**Crystals of space group P3m1 that contain sulfur: calculated formation energy, density, band gap and lattice parameter a**

This table collects calculated formation energy, density, band gap and lattice parameter a for 9 crystals of space group P3m1 that contain sulfur, obtained with PBE in SIESTA.

| crystal | formation energy (eV/atom) | density (g/cm³) | band gap (eV) | a (Å) |
|---|---|---|---|---|
| ZnBeS2 | -0.85 | 3.318 | 3.2 | 3.637 |
| CdCu3Se2S2 | -0.20 | 5.096 | 0.0 | 3.890 |
| BaBeS2 | -1.00 | 3.307 | 1.4 | 4.066 |
| Mg5Cd3S8 | -1.21 | 3.039 | 1.9 | 4.111 |
| Mg6TeSeS4 | -1.33 | 2.565 | 1.3 | 4.185 |
| Cd6SeS5 | -0.67 | 4.714 | 0.8 | 4.233 |
| CdHg3Se2S2 | -0.46 | 6.995 | 0.0 | 4.298 |
| Hg4Te2SeS | -0.26 | 7.388 | 0.0 | 4.541 |
| CdHg2Te2S | -0.31 | 6.564 | 0.0 | 4.571 |

Most crystals with a larger band gap show a smaller lattice parameter a, although the pattern is not strict. Compare Mg6TeSeS4 and CdCu3Se2S2: the band gap is 1.3 eV for Mg6TeSeS4 and 0.0 eV for CdCu3Se2S2, yet the lattice parameter a of Mg6TeSeS4, 4.185 Å, is larger than that of CdCu3Se2S2, 3.890 Å. For the 3 crystals that contain mercury, the mean lattice parameter a comes to 4.470 Å. The remaining crystals average 4.020 Å. The lattice parameter a ranges from 3.637 Å for ZnBeS2 to 4.571 Å for CdHg2Te2S. PBE usually overestimates volumes slightly, so the resulting densities are slightly too low.